The bulk modulus, mean nearest-neighbour distance and longitudinal speed of sound of crystals of space group Cc from calculation

The calculations used PBEsol as implemented in VASP. They were carried out for 19 crystals of space group Cc. The table gives the resulting bulk modulus, mean nearest-neighbour distance and longitudinal speed of sound.

\begin{tabular}{lrrr}
\hline
crystal & bulk modulus (GPa) & mean nearest-neighbour distance (Å) & longitudinal speed of sound (km/s) \\
\hline
Si3GeC2 & 152 & 1.978 & 9.001 \\
Ti2N2O & 232 & 1.880 & 8.945 \\
ZrSiN2O & 131 & 1.731 & 7.407 \\
Si2CSO & 58 & 1.783 & 7.217 \\
Al3AsP2 & 82 & 2.382 & 7.025 \\
Al2S3 & 33 & 2.226 & 5.277 \\
GaCuSeS & 78 & 2.303 & 4.917 \\
AlGaS3 & 35 & 2.234 & 4.712 \\
SiS2 & 26 & 2.136 & 4.644 \\
Ga2S3 & 36 & 2.246 & 4.347 \\
SiGeAs2O & 29 & 1.981 & 3.799 \\
ZnBeCdTe3 & 50 & 2.528 & 3.765 \\
AlGaSe3 & 34 & 2.379 & 3.711 \\
BaPCl & 34 & 2.544 & 3.617 \\
GeO2 & 25 & 1.746 & 3.381 \\
Ga2TeSeS & 26 & 2.382 & 3.254 \\
SiSe2 & 20 & 2.293 & 3.164 \\
In2S3 & 23 & 2.457 & 3.089 \\
SiGeSb2O & 22 & 2.082 & 2.919 \\
\hline
\end{tabular}

- The bulk modulus ranges from 20 GPa for SiSe2 to 232 GPa for Ti2N2O.
- The longitudinal speed of sound and the bulk modulus tend to rise together. This holds for most, though not necessarily all, entries.
- Al2S3 and ZnBeCdTe3 go against this tendency. Al2S3 has the higher longitudinal speed of sound, 5.277 km/s against 3.765 km/s. Yet its bulk modulus is lower, 33 GPa against 50 GPa.
- The series Al2S3 33 GPa, Ga2S3 36 GPa, In2S3 23 GPa follows one group of the periodic table downward. The bulk modulus shows no steady trend along it.